## Calculated band gaps for crystals that contain titanium

For 12 crystals that contain titanium, band gaps were calculated with r2SCANh, using VASP. The table gives the results. The crystal structures were relaxed beforehand with PBEsol. Mean atomic masses come from the formulas, not from the calculations.

<table>
<tr><th>crystal</th><th>structure</th><th>band gap (eV)</th><th>mean atomic mass (u)</th></tr>
<tr><td>LiLaTi2O6</td><td>Amm2</td><td>3.646</td><td>33.8</td></tr>
<tr><td>Ti3SnSe8</td><td>P-4</td><td>1.682</td><td>74.5</td></tr>
<tr><td>Ti2N2O</td><td>Cmc2_1</td><td>3.104</td><td>27.9</td></tr>
<tr><td>Ba2HfTiO6</td><td>Fm-3m</td><td>3.752</td><td>59.7</td></tr>
<tr><td>Ti2Pt2SiGe</td><td>P-4m2</td><td>1.711</td><td>97.8</td></tr>
<tr><td>Cs2TiCu2Se4</td><td>P4_2/mcm</td><td>2.170</td><td>84.1</td></tr>
<tr><td>ZrTiPb2O6</td><td>P4mm</td><td>3.525</td><td>64.9</td></tr>
<tr><td>Ba2CaTi4PbO12</td><td>I4mm</td><td>3.019</td><td>45.3</td></tr>
<tr><td>Ti3SnS8</td><td>P-4</td><td>2.204</td><td>43.2</td></tr>
<tr><td>Zr3TiO8</td><td>C222</td><td>4.273</td><td>37.5</td></tr>
<tr><td>Ti3SnO8</td><td>P-4</td><td>5.022</td><td>32.5</td></tr>
<tr><td>ZrHfTi2O8</td><td>Imm2</td><td>3.653</td><td>41.1</td></tr>
</table>

The band gap ranges from 1.682 eV for Ti3SnSe8 to 5.022 eV for Ti3SnO8. As a rule, where the mean atomic mass is higher, the band gap is smaller.

Against the trend, Ba2HfTiO6 has a higher mean atomic mass than Ti2N2O, 59.7 u against 27.9 u, and a band gap that is larger, 3.752 eV against 3.104 eV. Only one element changes in the series Ti3SnO8 5.022 eV, Ti3SnS8 2.204 eV, Ti3SnSe8 1.682 eV. The band gap falls at every step down the group.